Films with (111) faces compared by electron affinity, band gap and ionisation energy

For 17 films with (111) faces, we calculated the electron affinity, band gap and ionisation energy with HSE06@PBE in GPAW, and the results are listed in the table. The crystal structures were relaxed beforehand with a different method, PBE.

```json
[
  {"crystal": "Mg2Ge(111)", "crystal structure": "antifluorite", "film": "11.1 Å", "electron affinity (eV)": 2.572, "band gap (eV)": 0.96, "ionisation energy (eV)": 3.53},
  {"crystal": "Cs2SnI6(111)", "crystal structure": "Fm-3m", "film": "13.9 Å", "electron affinity (eV)": 5.157, "band gap (eV)": 1.20, "ionisation energy (eV)": 6.36},
  {"crystal": "Si4Br(111)", "crystal structure": "–", "film": "13 Å, H-capped, Br at the surface", "electron affinity (eV)": 4.237, "band gap (eV)": 1.50, "ionisation energy (eV)": 5.74},
  {"crystal": "Si(111)", "crystal structure": "diamond", "film": "12.6 Å, H-capped", "electron affinity (eV)": 3.512, "band gap (eV)": 1.60, "ionisation energy (eV)": 5.11},
  {"crystal": "Si4H(111)", "crystal structure": "–", "film": "13 Å, H-capped, H at the surface", "electron affinity (eV)": 3.480, "band gap (eV)": 1.62, "ionisation energy (eV)": 5.10},
  {"crystal": "CsRbS(111)", "crystal structure": "–", "film": "9 Å, Cs at the surface", "electron affinity (eV)": 0.839, "band gap (eV)": 2.35, "ionisation energy (eV)": 3.19},
  {"crystal": "K2PtBr6(111)", "crystal structure": "Fm-3m", "film": "6.1 Å", "electron affinity (eV)": 4.530, "band gap (eV)": 2.61, "ionisation energy (eV)": 7.14},
  {"crystal": "RbKS(111)", "crystal structure": "–", "film": "9 Å, K at the surface", "electron affinity (eV)": 1.277, "band gap (eV)": 2.76, "ionisation energy (eV)": 4.03},
  {"crystal": "SrH2(111)", "crystal structure": "fluorite", "film": "6.8 Å", "electron affinity (eV)": 1.848, "band gap (eV)": 3.13, "ionisation energy (eV)": 4.98},
  {"crystal": "C(111)", "crystal structure": "diamond", "film": "10.3 Å, H-capped", "electron affinity (eV)": 0.683, "band gap (eV)": 3.45, "ionisation energy (eV)": 4.14},
  {"crystal": "K2PtCl6(111)", "crystal structure": "Fm-3m", "film": "5.8 Å", "electron affinity (eV)": 4.308, "band gap (eV)": 3.55, "ionisation energy (eV)": 7.85},
  {"crystal": "Tl2SnCl6(111)", "crystal structure": "Fm-3m", "film": "5.9 Å", "electron affinity (eV)": 4.302, "band gap (eV)": 3.91, "ionisation energy (eV)": 8.22},
  {"crystal": "Cs2SnCl6(111)", "crystal structure": "Fm-3m", "film": "18.6 Å", "electron affinity (eV)": 3.844, "band gap (eV)": 4.04, "ionisation energy (eV)": 7.88},
  {"crystal": "Li2O(111)", "crystal structure": "antifluorite", "film": "13.4 Å", "electron affinity (eV)": 0.901, "band gap (eV)": 4.32, "ionisation energy (eV)": 5.22},
  {"crystal": "CdF2(111)", "crystal structure": "fluorite", "film": "6.3 Å", "electron affinity (eV)": 4.774, "band gap (eV)": 5.18, "ionisation energy (eV)": 9.96},
  {"crystal": "BaF2(111)", "crystal structure": "fluorite", "film": "7.2 Å", "electron affinity (eV)": 0.979, "band gap (eV)": 7.97, "ionisation energy (eV)": 8.95},
  {"crystal": "SrF2(111)", "crystal structure": "fluorite", "film": "13.5 Å", "electron affinity (eV)": 1.136, "band gap (eV)": 8.34, "ionisation energy (eV)": 9.47}
]
```

Of all the crystals listed, SrF2(111) has the largest band gap (8.34 eV) and Mg2Ge(111) the smallest (0.96 eV). You will see that ionisation energy and band gap tend to rise together: where the ionisation energy is higher, the band gap is mostly larger as well. Cs2SnI6(111) and RbKS(111) run against this: Cs2SnI6(111) has the higher ionisation energy (6.36 eV against 4.03 eV), yet its band gap is smaller (1.20 eV against 2.76 eV).